Films with (11-20) faces that contain nitrogen: ionisation energy and band gap

The table below gives the ionisation energy and band gap of 8 films with (11-20) faces that contain nitrogen, calculated with RPBE in SIESTA. Each structure had already been relaxed with PBEsol, and these calculations were performed on the resulting geometries.

```
crystal           crystal structure    film  ionisation energy (eV)  band gap (eV)
GaInN2(11-20)                  P3m1  10.1 Å                   5.084            0.9
In4AsP2N(11-20)                 R3m   8.1 Å                   5.032            0.9
Al5AsP2N2(11-20)                R3m   7.1 Å                   5.021            1.4
ZnSiN2(11-20)                  R-3m   5.6 Å                   4.943            1.4
ZnSnN2(11-20)                  P3m1   6.8 Å                   4.883            0.2
MgGeN2(11-20)                  P3m1   4.8 Å                   4.864            0.9
ScGaInN3(11-20)                P3m1   9.5 Å                   4.138            0.2
Y2AlInN4(11-20)                P3m1   5.4 Å                   3.422            1.0
```

The highest ionisation energy in the table belongs to GaInN2(11-20) (5.084 eV). The lowest ionisation energy belongs to Y2AlInN4(11-20) (3.422 eV). There is no evident trend linking the ionisation energy to the band gap across these entries.